Minimum direct gaps of crystals of two elements

Below are calculated values of minimum direct gaps for 11 crystals of two elements. The calculations used TASK in VASP 6.6.1. Structures were relaxed beforehand with HSE06+D3. The column of mean atomic mass comes from the formula, not from the calculations.

| crystal | structure | mean atomic mass (u) | minimum direct gap (eV) |
|---|---|---|---|
| PtS2 | CdI2 type | 86 | 1.4 |
| SbSe2 | C2/m | 93 | 1.5 |
| Te2C | Pbcn | 89 | 1.6 |
| SnSe2 | CdI2 type | 92 | 1.9 |
| MoS2 | R3m | 53 | 2.0 |
| Te2C | rutile | 89 | 2.4 |
| SnS2 | P6_3mc | 61 | 2.5 |
| CS2 | P4_2/mnm | 25 | 3.9 |
| SO2 | Aea2 | 21 | 4.2 |
| CO | Pnma | 14 | 7.2 |
| CO2 | Pbcn | 15 | 9.6 |

Where the mean atomic mass is higher, the minimum direct gap is mostly smaller. Compare SnSe2 with PtS2. The mean atomic mass of SnSe2 is higher, at 92 u versus 86 u. Its minimum direct gap, at 1.9 eV versus 1.4 eV, is larger all the same.